We calculated the band gaps of 14 crystals of space group P3m1 with r2SCAN+D3(BJ), using VASP, and collected the results in the table. Before these calculations, the structures had been relaxed with a different method, PBE. Mean atomic masses were taken from the formulas, not from the calculations.

| crystal | band gap (eV) | mean atomic mass (u) |
|---|---|---|
| Al3Ga3SbN5 | 0.00 | 40 |
| AlGaIn2N4 | 0.74 | 48 |
| Li6GaIn5 | 0.00 | 57 |
| AlIn2AsP2 | 1.28 | 66 |
| Zn5PbSe3S3 | 0.97 | 72 |
| AlGaInAs3 | 0.43 | 73 |
| AlInSbP | 0.00 | 74 |
| In3AsPN | 0.00 | 77 |
| Al3GaSb4 | 0.72 | 80 |
| ZnCdSe2 | 1.13 | 84 |
| Cd2SeS | 1.05 | 84 |
| GaAlSb2 | 0.38 | 85 |
| In2SbN | 0.00 | 91 |
| GaInBiP | 0.00 | 106 |

Take the 3 crystals that contain selenium. Their mean band gap is 1.05 eV, against 0.32 eV for the others. Sorting by band gap does not sort the crystals by mean atomic mass in any clear way, so the two seem unrelated in this table.